## Crystals that contain antimony, calculated volume per atom, density of states near the Fermi level and density

We ran PBE+D3 calculations in VASP for 9 crystals that contain antimony and report their volume per atom, density of states near the Fermi level and density in the following table. The mean atomic mass is listed for reference and follows from the formula, not from any calculation.

```
crystal    structure  volume per atom (Å³)  DOS within 0.2 eV of the Fermi level (states/eV per atom)  mean atomic mass (u)  density (g/cm³)
Ga3SbAsP        P3m1                  24.3                                                      0.033                 72.80            4.982
LaSb       rock salt                  34.3                                                      0.141                130.34            6.314
Cu6SnSb         Pmm2                  14.0                                                      0.211                 77.72            9.192
SbO2        I4_1/amd                  15.7                                                      0.231                 51.25            5.434
AlIn2SbN2       Imm2                  19.1                                                      0.241                 67.73            5.875
NaSb          P4/mmm                  25.1                                                      0.307                 72.38            4.780
SbO2          rutile                  13.8                                                      0.318                 51.25            6.175
Ga2SbN          P3m1                  19.3                                                      0.352                 68.80            5.920
SbO2        fluorite                  12.2                                                      0.507                 51.25            6.956
```

Of all entries, LaSb has the largest volume per atom (34.3 Å³), while SbO2 (fluorite) has the smallest (12.2 Å³). The volume per atom and the mean atomic mass broadly follow each other in this table: where one is larger, the other is mostly higher. An example that does not fit is Ga2SbN, whose volume per atom (19.3 Å³) is larger than that of Cu6SnSb (14.0 Å³), although its mean atomic mass (68.80 u) is lower than that of Cu6SnSb (77.72 u).